Calculated values of elastic constant C33, volume per atom and elastic constant C44 are given below for 7 crystals of space group P-6m2. All calculations were performed with PET-OMat-S in UPET 0.3.1.

| crystal | C33 (GPa) | volume per atom (Å³) | C44 (GPa) |
|---|---|---|---|
| LiLa2ZnIn2 | 35.74 | 26.638 | 19.3 |
| InCu2Sn | 121.11 | 19.202 | 35.0 |
| Al5Co3Ir2 | 147.98 | 14.081 | 15.0 |
| ZrHfFe4 | 213.67 | 14.225 | 55.3 |
| Cr3Fe3Sn2 | 254.44 | 14.038 | 65.0 |
| Mn6InSn | 258.70 | 14.088 | 52.1 |
| Ti3CrN4 | 615.42 | 9.368 | 142.8 |

Where the elastic constant C33 is higher, the volume per atom is usually smaller. One exception is given by ZrHfFe4 and Al5Co3Ir2, with values of elastic constant C33 of 213.67 GPa and 147.98 GPa and values of volume per atom of 14.225 Å³ and 14.081 Å³. Here the crystal with the higher elastic constant C33, ZrHfFe4, has the larger volume per atom.